### Table of density of states near the Fermi level, change in volume per atom and distance to the site's neighbours for point defects in crystals that contain germanium

For 9 point defects in crystals that contain germanium, the table gives the density of states near the Fermi level, change in volume per atom and distance to the site's neighbours, all calculated in VASP 6.6.1 at the PBEsol level.

```
crystal       crystal structure                      defect  DOS within 0.4 eV of the Fermi level (states/eV per atom)  change in volume (%)  mean distance to neighbours (Å)
Ti3NbSi2Ge2                Pmmm                      25% Al                                                      0.618                −0.759                             2.79
TiNbGe4                    F222                      25% Ta                                                      0.366                 0.033                             2.78
GeSnSb2                     R3m                    6.25% Se                                                      0.345                −0.687                             2.74
TiTaSi2Ge2                   C2                      25% In                                                      0.299                 5.392                             2.83
Si2GeC                      R3m                      25% Sb                                                      0.256                18.039                             2.23
Mg2ZnSi2GeP6                 Cm                     5.56% S                                                      0.226                −0.097                             2.37
Si3Ge3SnC                  Pmm2  Ga-doped, cell of 32 atoms                                                      0.153                −2.238                             2.48
SnGeSiC                    P3m1  As-doped, cell of 36 atoms                                                      0.142                −0.640                             2.17
Si3Ge3Sn2                   R3m                    8.33% Ga                                                      0.110                −0.249                             2.51
```

The distance to the site's neighbours ranges from 2.17 Å for As-doped SnGeSiC up to 2.83 Å for TiTaSi2Ge2 with 25% In. In most cases, the crystals with a larger distance to the site's neighbours also show a higher density of states near the Fermi level.

Not every pair fits. The distance to the site's neighbours of Si3Ge3Sn2 with 8.33% Ga is larger than that of Si2GeC with 25% Sb (2.51 Å against 2.23 Å), and still the density of states near the Fermi level of Si3Ge3Sn2 with 8.33% Ga is lower (0.110 states/eV per atom against 0.256 states/eV per atom). The distance to the site's neighbours hardly tells Ti3NbSi2Ge2 with 25% Al and TiNbGe4 with 25% Ta apart (2.79 Å against 2.78 Å). The density of states near the Fermi level does, with 0.618 states/eV per atom against 0.366 states/eV per atom. The 3 crystals that contain titanium have a mean distance to the site's neighbours of 2.80 Å, the others one of 2.42 Å.